# Crystals of space group P-6m2 that contain oxygen: minimum direct gaps

Using VASP with HSE03, we calculated the minimum direct gaps of 6 crystals of space group P-6m2 that contain oxygen. Here are the numbers. The crystal structures used here had been relaxed beforehand with PBEsol. The mean atomic mass needs no calculation of this kind, since the formula fixes it.

| crystal | mean atomic mass (u) | minimum direct gap (eV) |
|---|---|---|
| LuSc2AlO6 | 38.79 | 5.010 |
| Sc2AlGaO6 | 28.26 | 4.879 |
| Y2ScAlO6 | 34.57 | 4.600 |
| LaAlO3 | 42.78 | 3.325 |
| LaLuO3 | 72.38 | 3.236 |
| LaScO3 | 46.37 | 3.108 |

The mean atomic mass and the minimum direct gap mostly move in opposite directions here. A crystal with a higher mean atomic mass usually has a smaller minimum direct gap. For LuSc2AlO6 against Sc2AlGaO6 it works the other way: the higher mean atomic mass belongs to LuSc2AlO6 (38.79 u against 28.26 u), but the minimum direct gap of LuSc2AlO6 is larger (5.010 eV against 4.879 eV). If we take only the 3 crystals that contain lanthanum, the mean minimum direct gap is 3.223 eV. For the rest it is 4.830 eV.